## Table of density and minimum direct gap for crystals of space group R-3

The table holds calculated density and minimum direct gap. It covers 6 crystals of space group R-3. The method is r2SCAN+D3(BJ), and the program is VASP 6.6.1.

| crystal | density (g/cm³) | minimum direct gap (eV) |
|---|---|---|
| InGeTe3 | 5.95 | 1.000 |
| AgBiP2Se6 | 5.54 | 1.693 |
| AsI3 | 4.90 | 2.434 |
| LaI3 | 4.48 | 3.469 |
| CaGeH6 | 2.50 | 2.582 |
| Si2H2O3 | 2.11 | 7.010 |

Crystals with a larger minimum direct gap mostly have a lower density. LaI3 and CaGeH6 run against this tendency. The minimum direct gap of LaI3 is larger, at 3.469 eV against 2.582 eV. Yet its density is higher, at 4.48 g/cm³ against 2.50 g/cm³. The minimum direct gap ranges from 1.000 eV for InGeTe3 to 7.010 eV for Si2H2O3.